**Density of states near the Fermi level and defect formation energy: calculated values for point defects in crystals that contain oxygen**

For 20 point defects in crystals that contain oxygen, the density of states near the Fermi level and defect formation energy were calculated with r2SCAN in GPAW. The results are listed in the table below.

<table>
<tr><th>crystal</th><th>crystal structure</th><th>defect</th><th>DOS within 0.4 eV of the Fermi level (states/eV per atom)</th><th>defect formation energy (eV)</th></tr>
<tr><td>RhO2</td><td>P4_2/mnm</td><td>H interstitial, cell of 25 atoms</td><td>0.527</td><td>-0.79</td></tr>
<tr><td>NiO</td><td>rock salt</td><td>Ni vacancy, cell of 31 atoms</td><td>0.243</td><td>-0.83</td></tr>
<tr><td>Hf5N5O2</td><td>C2/m</td><td>Hf vacancy (next to 5 N and 1 O), cell of 35 atoms</td><td>0.086</td><td>6.10</td></tr>
<tr><td>Ba3ZnRu2O9</td><td>P-3m1</td><td>Ru vacancy, cell of 29 atoms</td><td>0.644</td><td>6.64</td></tr>
<tr><td>IrWO5</td><td>Amm2</td><td>Ir-on-W antisite, cell of 28 atoms</td><td>0.286</td><td>5.53</td></tr>
<tr><td>Mg3CuO4</td><td>Pm-3m</td><td>O vacancy (next to 6 Mg), cell of 31 atoms</td><td>0.261</td><td>7.16</td></tr>
<tr><td>NbPbO3</td><td>cubic perovskite</td><td>Pb vacancy, cell of 39 atoms</td><td>0.319</td><td>-1.96</td></tr>
<tr><td>ZrSiO</td><td>P4/nmm</td><td>Si vacancy, cell of 23 atoms</td><td>0.286</td><td>1.07</td></tr>
<tr><td>Bi2TeO2</td><td>I4/mmm</td><td>Te interstitial, cell of 26 atoms</td><td>0.028</td><td>3.73</td></tr>
<tr><td>Ag5Pb2O6</td><td>P-31m</td><td>Ag vacancy (6-fold site), cell of 25 atoms</td><td>0.068</td><td>0.48</td></tr>
<tr><td>NbO</td><td>Pm-3m</td><td>H interstitial, cell of 25 atoms</td><td>0.343</td><td>-0.26</td></tr>
<tr><td>HfTiCO</td><td>R3m</td><td>Ti-on-Hf antisite, cell of 28 atoms</td><td>0.363</td><td>-0.12</td></tr>
<tr><td>OsO2</td><td>rutile</td><td>B interstitial, cell of 25 atoms</td><td>0.397</td><td>0.92</td></tr>
<tr><td>Ti3NbO8</td><td>Pmm2</td><td>O vacancy (site 6 of 6), cell of 23 atoms</td><td>0.464</td><td>5.55</td></tr>
<tr><td>Ru3WO8</td><td>Pmmm</td><td>Ru vacancy (site 1 of 3), cell of 23 atoms</td><td>0.541</td><td>3.41</td></tr>
<tr><td>RuWO4</td><td>Cmmm</td><td>O vacancy (next to 2 Ru and 1 W), cell of 23 atoms</td><td>0.445</td><td>4.37</td></tr>
<tr><td>TaNb2VO8</td><td>Cmm2</td><td>Nb vacancy (site 2 of 2), cell of 23 atoms</td><td>0.204</td><td>4.11</td></tr>
<tr><td>MgTi2O4</td><td>spinel</td><td>Ti vacancy, cell of 27 atoms</td><td>0.470</td><td>1.58</td></tr>
<tr><td>TiTaPb2O6</td><td>P4/mmm</td><td>Ti interstitial, cell of 31 atoms</td><td>0.330</td><td>2.60</td></tr>
<tr><td>ReWO6</td><td>Cmmm</td><td>O vacancy (site 2 of 6), cell of 23 atoms</td><td>0.311</td><td>4.22</td></tr>
</table>

No crystal in the table exceeds the density of states near the Fermi level of the Ru vacancy in Ba3ZnRu2O9, which is 0.644 states/eV per atom, and none falls below that of the Te interstitial in Bi2TeO2, which is 0.028 states/eV per atom. Here the defect formation energy and the density of states near the Fermi level do not vary together in any recognizable way. All defects considered are neutral. Their energies are given for atoms exchanged with the pure elements.